# Calculated effective hole mass, band gap and effective electron mass of crystals of four elements

Calculations with LDA in GPAW 26.7.0 gave the effective hole mass, band gap and effective electron mass shown below for 11 crystals of four elements. Structures: relaxed in advance with PBE, not with the method used for these values. Unlike the other columns, the mean atomic mass is fixed by the formula alone.

```
crystal	structure	hole mass (mₑ)	mean atomic mass (u)	band gap (eV)	electron mass (mₑ)
TaPb2BiO6	Amm2	0.68	90.03	1.7	0.58
Mg4Zn4Te5Se3	Pm	0.35	77.10	1.0	0.11
MgCd2Se2S	I-4m2	0.27	73.19	1.0	0.11
ScBiSeO2	Cmcm	0.47	72.98	0.8	0.52
AlInAsP	Pmm2	0.14	61.92	0.7	0.07
YGaIn2N4	Cm	1.19	55.54	0.4	0.10
Al2Ga2InP5	Imm2	0.39	46.31	1.3	0.35
LuYAl2O6	P-3m1	1.27	41.38	3.4	0.38
MgZnGe2O4	Pm	1.57	37.37	2.1	0.92
Li2GeTeO6	R3	2.07	31.01	1.7	0.56
Li2NbOF5	P3_1	3.22	24.20	4.1	8.32
```

The effective electron mass and the band gap tend to rise together. Where the effective electron mass is larger, the band gap is mostly larger. Compare TaPb2BiO6 and LuYAl2O6. The effective electron mass is 0.58 mₑ for TaPb2BiO6 and 0.38 mₑ for LuYAl2O6, and the band gap is 1.7 eV for TaPb2BiO6 and 3.4 eV for LuYAl2O6. The crystal with the larger effective electron mass thus has the smaller band gap, against the tendency. ScBiSeO2 also runs against the tendency. Its effective electron mass is larger than that of Al2Ga2InP5 (0.52 mₑ against 0.35 mₑ), yet its band gap is smaller than that of Al2Ga2InP5 (0.8 eV against 1.3 eV). The extremes of effective electron mass are 8.32 mₑ for Li2NbOF5 and 0.07 mₑ for AlInAsP.

Caveat: these results do not establish that every crystal here can be made. Some exist only on paper.